### The electron–phonon coupling constant, c-axis phonon-limited resistivity at 300 K and density of crystals of space group P-3m1 that contain tin from calculation

Here we turn to 10 crystals of space group P-3m1 that contain tin. Their electron–phonon coupling constant, c-axis phonon-limited resistivity at 300 K and density, as listed in the table, come from calculations with PBEsol performed in the unnamed code.

| crystal | electron–phonon coupling λ | c-axis phonon-limited resistivity at 300 K (μΩ cm) | density (g/cm³) |
|---|---|---|---|
| AuRhSn2 | 0.43 | 22.8 | 11.0 |
| AuPdSn2 | 0.46 | 16.8 | 10.7 |
| NiAuSn2 | 0.42 | 19.4 | 10.6 |
| CuAuSn2 | 0.39 | 10.1 | 10.2 |
| Ag3Sn | 0.41 | 7.2 | 9.8 |
| AgPdSn2 | 0.44 | 16.5 | 8.9 |
| CuPdSn2 | 0.37 | 12.1 | 8.9 |
| NiCuSn2 | 0.28 | 10.1 | 8.6 |
| CuAgSn2 | 0.39 | 11.1 | 8.4 |
| Y3Mg2Sn | 0.29 | 37.4 | 4.7 |

Broadly speaking, electron–phonon coupling constant and density move together: the crystals whose electron–phonon coupling constant is larger mostly show a higher density. Counter to this trend, the electron–phonon coupling constant of AgPdSn2 (0.44) is larger than that of CuAuSn2 (0.39), and yet the density of AgPdSn2 (8.9 g/cm³) is lower than that of CuAuSn2 (10.2 g/cm³). Replacing one element by the next member below it in the same group, as in CuPdSn2 0.37, AgPdSn2 0.44, AuPdSn2 0.46, raises the electron–phonon coupling constant at every step.